Crystals that contain scandium: elastic constant C13 and mean nearest-neighbour distance

MACE was used to calculate the elastic constant C13 and mean nearest-neighbour distance of 17 crystals that contain scandium with MACE-MPA-0, and the results were entered in the table.

\begin{tabular}{lrr}
\hline
crystal & C13 (GPa) & mean nearest-neighbour distance (Å) \\
\hline
ScZr3Al12 (P4mm) & 59 & 2.8342 \\
Y2Sc2O (P4/mmm) & 58 & 2.5484 \\
YSc2N3 (P-3m1) & 87 & 2.3138 \\
ScInN2 (P4/mmm) & 111 & 2.3031 \\
Sc2Hf2InN5 (R-3m) & 46 & 2.2813 \\
Y2Sc2AlN5 (R3m) & 85 & 2.2752 \\
RbScNiN2 (P-4m2) & 24 & 2.2739 \\
La3ScO6 (R3) & 49 & 2.2427 \\
YSc2AlN4 (R-3m) & 86 & 2.2388 \\
La2YSc3O9 (P3m1) & 101 & 2.2384 \\
ScSiO (R-3m) & 46 & 2.2033 \\
LaScRu2O6 (R3) & 137 & 2.1026 \\
LaSc2GaO6 (R3) & 85 & 2.0652 \\
Sc4ZnCdO8 (R3m) & 59 & 2.0473 \\
ScNbO4 (I4\_1/a) & 63 & 1.9558 \\
RbScSiO4 (P6\_3) & 18 & 1.8923 \\
Sc3PO7 (R3m) & 94 & 1.8050 \\
\hline
\end{tabular}

LaScRu2O6 showed the highest elastic constant C13 in the table (137 GPa), while the lowest elastic constant C13, 18 GPa, was found for RbScSiO4. Between the mean nearest-neighbour distance and the elastic constant C13, the table revealed no consistent tendency. For the 4 crystals that contain lanthanum, the mean elastic constant C13 came to 93 GPa. The remaining crystals averaged 64 GPa. With a mean nearest-neighbour distance of 2.2739 Å, RbScNiN2 was close to YSc2AlN4 (2.2388 Å), but its elastic constant C13 of 24 GPa differed clearly from the 86 GPa of YSc2AlN4.